**Computed band gap and effective electron mass of selected crystals of 5 elements**

The table below lists the band gap and effective electron mass of 6 crystals of 5 elements, as calculated with EV93 in VASP. All structures used here were previously relaxed with r2SCAN. No calculation enters the mean atomic mass, which is determined by the formula of each crystal. Such calculations leave open whether all of these crystals are accessible in practice. Some of them exist only as theoretical structures.

| crystal | structure | band gap (eV) | mean atomic mass (u) | electron mass (mₑ) |
|---|---|---|---|---|
| Sr2Li2SeSF2 | P4mm | 3.89 | 42.3 | 0.57 |
| BaSrCa2Nb2O9 | P-3m1 | 3.39 | 42.3 | 0.98 |
| Ba2SrCaNb2O9 | P-3m1 | 3.16 | 48.8 | 0.97 |
| Sr2Cu2SeSF2 | P4mm | 1.89 | 56.4 | 0.37 |
| MgZnAlCuTe4 | I-4 | 1.78 | 86.3 | 0.17 |
| Sr2Au2SeSF2 | P4mm | 0.79 | 89.8 | 0.36 |

At the upper end of the band gap values stands Sr2Li2SeSF2, with 3.89 eV. At the lower end stands Sr2Au2SeSF2, with 0.79 eV. Taken as a whole, the data suggest that a higher mean atomic mass is usually accompanied by a smaller band gap.